**Crystals of space group P-43m that contain selenium: formation energy, effective electron mass and lattice parameter a**

We calculated the formation energy, effective electron mass and lattice parameter a of 6 crystals of space group P-43m that contain selenium. The method was PBE, and the program was SIESTA.

\begin{tabular}{lrrr}
\hline
crystal & formation energy (eV/atom) & electron mass (mₑ) & a (Å) \\
\hline
Mg4TeSe3 & -1.157 & 0.20 & 6.165 \\
Na3CaLuSe4 & -1.280 & 0.32 & 6.525 \\
NbTl6AsSe8 & -0.469 & 0.40 & 8.083 \\
Na3CaYSe4 & -1.333 & 0.42 & 6.568 \\
Na3CaBiSe4 & -0.904 & 0.61 & 6.679 \\
Na3CaLaSe4 & -1.378 & 0.86 & 6.711 \\
\hline
\end{tabular}

The lattice parameter a of NbTl6AsSe8 is the largest in this set, at 8.083 Å. At the other end, Mg4TeSe3 has a lattice parameter a of 6.165 Å. In this table, effective electron mass and lattice parameter a mostly rise together. A few crystals may depart from this. An example against the trend is Na3CaBiSe4. Its effective electron mass of 0.61 mₑ exceeds the 0.40 mₑ of NbTl6AsSe8. Its lattice parameter a of 6.679 Å is nonetheless smaller than that of NbTl6AsSe8, which is 8.083 Å. Some of these crystals exist only on paper. Calculations of this kind do not show whether all of them can be made.